# Mean nearest-neighbour distance and density computed for a set of crystals of space group R3 that contain oxygen

We calculated mean nearest-neighbour distance and density for 10 crystals of space group R3 that contain oxygen. All values come from MACE-MPA-0 calculations carried out in MACE.

```
crystal,mean nearest-neighbour distance (Å),density (g/cm³)
YAlGaBiO6,2.02,7.02
TiAl2GaO6,1.91,4.66
Li7SbO6,1.95,3.29
Al4Ga3InO12,1.91,5.37
SrCdSn2O6,2.14,6.17
CaCdSn2O6,2.12,5.89
LiSn2SbO6,2.09,5.93
BaCdSn2O6,2.16,6.45
Al2FeRuO6,1.92,5.19
La2MgHfO6,2.14,7.14
```

In density, the table spans from Li7SbO6, at 3.29 g/cm³, up to La2MgHfO6, at 7.14 g/cm³. There is a general tendency for a larger mean nearest-neighbour distance to go with a higher density.

The tendency does not hold for Li7SbO6 and Al4Ga3InO12. Although the mean nearest-neighbour distance of Li7SbO6 is larger (1.95 Å compared with 1.91 Å), its density of 3.29 g/cm³ is lower than the 5.37 g/cm³ of Al4Ga3InO12. In the series CaCdSn2O6 5.89 g/cm³, SrCdSn2O6 6.17 g/cm³, BaCdSn2O6 6.45 g/cm³, only one element changes, moving down a group of the periodic table, and the density rises at each step.